Elastic constant C12 and formation energy for a set of crystals that contain magnesium

The table lists the elastic constant C12 and formation energy of 12 crystals that contain magnesium. All values were calculated with SevenNet-0 in SevenNet.

```
crystal       structure  C12 (GPa)  formation energy (eV/atom)
Mg2ZrGeO6            R3      121.1                       −2.59
MgCdO2            P-4m2       56.1                       −1.82
Ba2MgS3             P-6       40.8                       −1.63
MgZnCd2O4         P-4m2       62.8                       −1.53
MgZnCu2O4          P3m1      116.8                       −1.25
Mg3TeSeS           P3m1       32.4                       −1.15
MgMnS2              R3m       40.9                       −0.98
MgGeN2            I-42d      105.5                       −0.61
Mg3As2            P-3m1       48.4                       −0.58
MgSnAs2             R3m       35.8                       −0.29
Mg2Sb      antifluorite       29.9                       −0.25
MgGaCd            I-4m2       12.5                        0.07
```

The elastic constant C12 is highest for Mg2ZrGeO6 and lowest for MgGaCd. The values are 121.1 GPa and 12.5 GPa. In most cases, the formation energy is lower where the elastic constant C12 is higher. This is a tendency, not a rule.

MgGeN2 is an exception. Its elastic constant C12 is higher than that of Ba2MgS3 (105.5 GPa against 40.8 GPa). Yet its formation energy is higher: −0.61 eV/atom against −1.63 eV/atom. Mean elastic constant C12: 89.2 GPa for the 4 crystals that contain oxygen, 43.3 GPa for the others.